# Table of densities of states near the Fermi level for crystals of space group P3m1 that contain molybdenum

Calculated values of the densities of states near the Fermi level for 11 crystals of space group P3m1 that contain molybdenum are collected in the table. The calculations used PBEsol in CP2K. The crystal structures were relaxed beforehand with r2SCAN, a different method from the one used for these values. One column is not a calculated result: the mean atomic mass, which is fixed by the formula.

```
crystal      DOS within 0.2 eV of the Fermi level (states/eV per atom)  mean atomic mass (u)
Ru3Mo2                                                            0.91                    99
Al4Ir2Ru2Mo                                                       0.74                    88
Al4Ni2Ru2Mo                                                       0.73                    58
Ta2CrMoP4                                                         0.54                    79
NbWMoC3                                                           0.42                    68
VMo2SiC4                                                          0.40                    40
Ta2NbMoP4                                                         0.31                    84
TaMo2SiC4                                                         0.26                    56
TiMo2SiC4                                                         0.25                    39
Nb4MoCN4                                                          0.23                    54
MoSi3C4                                                           0.17                    29
```

Of all the crystals listed, Ru3Mo2 has the highest density of states near the Fermi level (0.91 states/eV per atom) and MoSi3C4 the lowest (0.17 states/eV per atom). A higher density of states near the Fermi level mostly goes with a higher mean atomic mass in this table. The tendency does not hold for Al4Ni2Ru2Mo and Ta2NbMoP4: Al4Ni2Ru2Mo has the higher density of states near the Fermi level, 0.73 states/eV per atom against 0.31 states/eV per atom, but a lower mean atomic mass, 58 u against 84 u. For the 3 crystals that contain ruthenium, the density of states near the Fermi level averages 0.79 states/eV per atom. The other crystals average 0.32 states/eV per atom. Not all of these crystals are necessarily possible to make, and some exist only on paper. Calculations like these cannot settle that question.